For 9 films with (001) faces, minimum direct gap, ionisation energy and electron affinity were calculated with r2SCAN in GPAW 26.7.0 and are given in the table.

| crystal | crystal structure | film | minimum direct gap (eV) | ionisation energy (eV) | electron affinity (eV) |
|---|---|---|---|---|---|
| Al4GeO8(001) | C2/m | 22.8 Å | 2.826 | 6.9 | 4.05 |
| Ge(001) | diamond | 4.3 Å, H-capped | 2.600 | 5.6 | 3.02 |
| CsI3(001) | Pnma | 15.7 Å | 2.182 | 6.2 | 4.06 |
| AgReO4(001) | I4_1/a | 5.7 Å | 2.401 | 7.3 | 5.07 |
| NaBF4(001) | Cmcm | 3.5 Å | 8.820 | 9.6 | 1.04 |
| BaSe(001) | rock salt | 10.0 Å | 2.350 | 4.4 | 2.05 |
| PbTe(001) | rock salt | 16.1 Å | 1.136 | 4.7 | 3.61 |
| MgTiO3(001) | C2/m | 6.4 Å | 3.546 | 7.1 | 3.56 |
| NaMgF3(001) | Pnma | 8.0 Å | 6.763 | 8.4 | 1.65 |

In most pairs of crystals, the one with the higher ionisation energy also had the larger minimum direct gap. Against this tendency, AgReO4(001) had a higher ionisation energy than Al4GeO8(001) (7.3 eV and 6.9 eV) but a smaller minimum direct gap (2.401 eV and 2.826 eV). In minimum direct gap, the table spanned 1.136 eV (PbTe(001)) to 8.820 eV (NaBF4(001)).